Calculated values of maximum gap near the Fermi level, change in volume per atom, distance to the site's neighbours and substitution energy for 8 platinum-doped crystals follow. Method: r2SCAN. Program: VASP.

| crystal | crystal structure | defect | max. gap near the Fermi level (eV) | change in volume (%) | mean distance to neighbours (Å) | substitution energy (eV) |
|---|---|---|---|---|---|---|
| Cu2O | Pn-3m | Pt-doped, cell of 24 atoms | 0.506 | 1.194 | 2.04 | 0.89 |
| TlBiSeS | R3m | Pt-doped, cell of 28 atoms | 0.647 | -1.750 | 2.80 | 2.05 |
| Ba6Ni5O15 | R32 | Pt-doped, cell of 26 atoms | 0.680 | 2.624 | 2.03 | 0.74 |
| LiNbO3 | R3c | Pt-doped, cell of 40 atoms | 1.879 | -0.878 | 1.99 | 9.81 |
| TiO2 | I4_1/amd | Pt-doped, cell of 30 atoms | 2.060 | 0.882 | 2.00 | 9.32 |
| SrTiO3 | cubic perovskite | Pt-doped, cell of 40 atoms | 2.163 | 0.389 | 1.99 | 8.67 |
| Ge3N4 | Fd-3m | Pt-doped, cell of 28 atoms | 2.182 | 1.422 | 2.05 | 1.44 |
| ZrO2 | P2_1/c | Pt-doped, cell of 24 atoms | 2.509 | -0.282 | 2.17 | 10.48 |

No trend links the distance to the site's neighbours to the substitution energy among the listed crystals. The distance to the site's neighbours of Pt-doped Ba6Ni5O15 and of Pt-doped TiO2 is almost equal, 2.03 Å against 2.00 Å. The substitution energy is not: 0.74 eV against 9.32 eV. Defects are neutral. Energies refer to atoms exchanged with the pure elements.